For each of 8 crystals of space group P2/c, the following table gives the volume per atom and longitudinal speed of sound as calculated with PET-MAD-S 1.6 in UPET 0.3.1.

| crystal | volume per atom (Å³) | longitudinal speed of sound (km/s) |
|---|---|---|
| AlAgMo2O8 | 11.4 | 5.4 |
| AlAgTe2O8 | 11.7 | 5.5 |
| LaSiGe | 22.5 | 3.9 |
| CaCuAuSn2 | 22.8 | 3.5 |
| Mg3SbAs | 23.6 | 4.4 |
| AuPdSn8 | 24.9 | 3.1 |
| KSbSe2 | 33.2 | 2.5 |
| CsSbSe2 | 40.0 | 2.0 |

At the upper end of the range of volume per atom lies CsSbSe2 with 40.0 Å³, and at the lower end AlAgMo2O8 with 11.4 Å³. Moving to entries with a larger volume per atom, one usually finds that the longitudinal speed of sound is lower. This does not hold for AlAgTe2O8 compared with AlAgMo2O8. With a larger volume per atom, 11.7 Å³ versus 11.4 Å³, AlAgTe2O8 nonetheless has a higher longitudinal speed of sound, 5.5 km/s versus 5.4 km/s.